Net spin moment per atom, band gap and electron affinity of sheets that contain bromine

The following table contains calculated values of the net spin moment per atom, band gap and electron affinity for 6 sheets that contain bromine. The calculations were carried out in VASP with PBE. All calculations were performed on structures previously relaxed with PBEsol.

| crystal | net moment per atom (μB) | band gap (eV) | electron affinity (eV) |
|---|---|---|---|
| MnBr2 | 1.7 | 1.40 | 4.42 |
| CrBrO | 1.0 | 0.59 | 4.62 |
| Na2ReBr6 | 0.3 | 1.15 | 5.09 |
| Na2ReI3Br3 | 0.3 | 1.00 | 5.06 |
| Na2ReI4Br2 | 0.3 | 0.96 | 5.08 |
| Na2ReIBr5 | 0.3 | 1.09 | 5.06 |

In this set, the band gap is largest for MnBr2 and smallest for CrBrO, with values of 1.40 eV and 0.59 eV. In this set of crystals, the band gap shows no clear dependence on the net spin moment per atom.